We report the density of states near the Fermi level and maximum zone-centre phonon frequency without LO shift of 9 crystals of the CsCl type, calculated at the WC level with Quantum ESPRESSO.

| crystal | DOS within 0.2 eV of the Fermi level (states/eV per atom) | max. phonon at Γ, no LO shift (cm⁻¹) |
|---|---|---|
| AlCo | 0.419 | 339.1 |
| AlNi | 0.412 | 299.9 |
| FeCo | 0.684 | 255.1 |
| InPd | 0.357 | 146.7 |
| CoPt | 1.653 | 205.0 |
| YZn | 1.160 | 148.3 |
| ScRu | 0.918 | 216.7 |
| NiGe | 0.504 | 145.2 |
| AlPt | 0.332 | 219.7 |

In this set, density of states near the Fermi level and maximum zone-centre phonon frequency without LO shift appear unrelated.